**Crystals of space group Pmm2 that contain oxygen, calculated formation energy, lattice parameter c and band gap**

For 8 crystals of space group Pmm2 that contain oxygen, the formation energy, lattice parameter c and band gap given below were calculated with LDA, using Quantum ESPRESSO.

| crystal | formation energy (eV/atom) | c (Å) | band gap (eV) |
|---|---|---|---|
| NbAlPb2O6 | −2.4858 | 3.94 | 1.35 |
| LaNbPb2O6 | −2.4536 | 5.33 | 1.66 |
| Ta2O5 | −3.2118 | 6.12 | 2.06 |
| ZrHfPb2O6 | −2.8363 | 4.18 | 2.13 |
| ZrTiPb2O6 | −2.7168 | 4.21 | 2.22 |
| ScNbPb2O6 | −2.6171 | 4.16 | 2.27 |
| BaSrHfTiO6 | −3.6406 | 4.07 | 2.54 |
| Zr3TiO8 | −3.6886 | 5.11 | 2.71 |

In this table the lattice parameter c and the formation energy show no clear relation. Among the crystals, the 5 that contain lead average 4.36 Å in lattice parameter c, against 5.10 Å for the remainder. Ta2O5 has the largest lattice parameter c in the table, 6.12 Å. The smallest value, 3.94 Å, belongs to NbAlPb2O6.